### Calculated gap between filled and empty levels and maximum atomic spin moment for tin-doped crystals that contain oxygen

Here are 8 tin-doped crystals that contain oxygen with their gap between filled and empty levels and maximum atomic spin moment. The values come from PBEsol calculations run in SIESTA. The crystal structures were relaxed beforehand with a different method, r2SCAN.

| crystal | crystal structure | defect | gap between filled and empty levels (eV) | max. spin moment of an atom (μB) |
|---|---|---|---|---|
| NbInO4 | P2/c | Sn-doped, cell of 24 atoms | 0.000 | 0.22 |
| K2BaMgP2O8 | P-3m1 | Sn-doped, cell of 42 atoms | 0.348 | 0.54 |
| Ca2Nb2O7 | Fd-3m | Sn-doped, cell of 44 atoms | 0.000 | 0.25 |
| Sc2AlGaO6 | R3 | Sn-doped, cell of 40 atoms | 0.173 | 0.33 |
| Ba3Nb2O8 | R-3m | Sn-doped, cell of 26 atoms | 0.000 | 0.25 |
| BPO4 | I-4 | Sn-doped, cell of 48 atoms | 0.271 | 0.37 |
| LiSiBO4 | I-4 | Sn-doped, cell of 35 atoms | 0.094 | 0.34 |
| Li2TaNbO6 | R3 | Sn-doped, cell of 40 atoms | 0.000 | 0.19 |

For the 4 crystals that contain niobium, the mean gap between filled and empty levels is 0.000 eV. For all the others it is 0.222 eV. Broadly, the crystals with a larger gap between filled and empty levels are the ones with a larger maximum atomic spin moment, though there are exceptions. Sn-doped Sc2AlGaO6 doesn't fit that tendency. Its gap between filled and empty levels is larger than that of Sn-doped LiSiBO4 (0.173 eV against 0.094 eV), yet its maximum atomic spin moment is smaller (0.33 μB against 0.34 μB).